**Elastic constant C12, band gap and elastic constant C44 of crystals of space group P3m1 that contain tin: calculated values**

For 8 crystals of space group P3m1 that contain tin, the elastic constant C12, band gap and elastic constant C44 were calculated with r2SCAN, using the unnamed code. The results are collected in the following table.

| crystal | C12 (GPa) | band gap (eV) | C44 (GPa) |
|---|---|---|---|
| SrCdSnH2 | 36 | 0.00 | 27 |
| SiSnC2 | 92 | 1.98 | 100 |
| SiSn7 | 31 | 0.00 | 23 |
| Si3Sn | 42 | 0.22 | 41 |
| Si5Sn | 44 | 0.23 | 51 |
| Si5SnC6 | 102 | 1.08 | 142 |
| InAuPdSn | 96 | 0.00 | 44 |
| Ge11Sn | 37 | 0.00 | 40 |

For the 5 crystals that contain silicon, the mean band gap was 0.70 eV. For the rest of the table it was 0.00 eV. As a tendency, the elastic constant C44 increased along with the band gap across the table. One exception was SiSnC2: its band gap was larger than that of Si5SnC6 (1.98 eV against 1.08 eV), yet its elastic constant C44, 100 GPa, was lower than the 142 GPa of Si5SnC6.